For 7 crystals of space group I4/mmm I calculated the density of states near the Fermi level and Drude plasma energy with PBE in VASP 6.6.1. The results are in the table that follows.

| crystal | DOS within 0.2 eV of the Fermi level (states/eV per atom) | Drude plasma energy (eV) |
|---|---|---|
| CaNi2Si2 | 0.6 | 5.30 |
| FeNi3 | 1.0 | 5.49 |
| Al2CoNi2 | 0.5 | 4.43 |
| SrRu2As2 | 0.4 | 3.26 |
| Al3Os2 | 0.4 | 4.28 |
| ScNi2Si2 | 0.7 | 4.97 |
| BaIr2B2 | 0.3 | 3.15 |

Of all entries, FeNi3 shows the highest density of states near the Fermi level (1.0 states/eV per atom), while BaIr2B2 shows the lowest density of states near the Fermi level (0.3 states/eV per atom). In general, a higher Drude plasma energy goes with a higher density of states near the Fermi level in this set, with some exceptions. One exception is CaNi2Si2: its Drude plasma energy is higher than that of ScNi2Si2 (5.30 eV against 4.97 eV), yet its density of states near the Fermi level is lower (0.6 states/eV per atom against 0.7 states/eV per atom).